The mean nearest-neighbour distance and density given here for 10 crystals that contain antimony were obtained by calculation, using PBEsol as implemented in VASP 6.6.1.

```
crystal             mean nearest-neighbour distance (Å)  density (g/cm³)
LuBiSb (C2)                                      3.0378             10.4
SrZrPd2Sb2 (R3m)                                 2.7142              7.4
Sr2AuSb (Heusler)                                3.3656              7.0
AlSbO4 (P-42_1m)                                 1.9023              5.6
Ga3In4Sb4As3 (Cm)                                2.5956              5.6
In4Sb2AsP (Pmm2)                                 2.6853              5.5
SrSbP (P4/nmm)                                   2.6437              4.7
AlInSbP (Pm)                                     2.5011              4.5
Al5InSb2As4 (C222)                               2.5210              4.3
Al4SbP2N (Pmm2)                                  2.1804              3.4
```

The largest mean nearest-neighbour distance in the table belongs to Sr2AuSb, at 3.3656 Å. The smallest belongs to AlSbO4, at 1.9023 Å. Looking at the mean nearest-neighbour distance and the density side by side, the two tend to rise together. Compare Al5InSb2As4 with AlSbO4. Although Al5InSb2As4 has the larger mean nearest-neighbour distance (2.5210 Å, against 1.9023 Å for AlSbO4), its density of 4.3 g/cm³ is lower than the 5.6 g/cm³ of AlSbO4.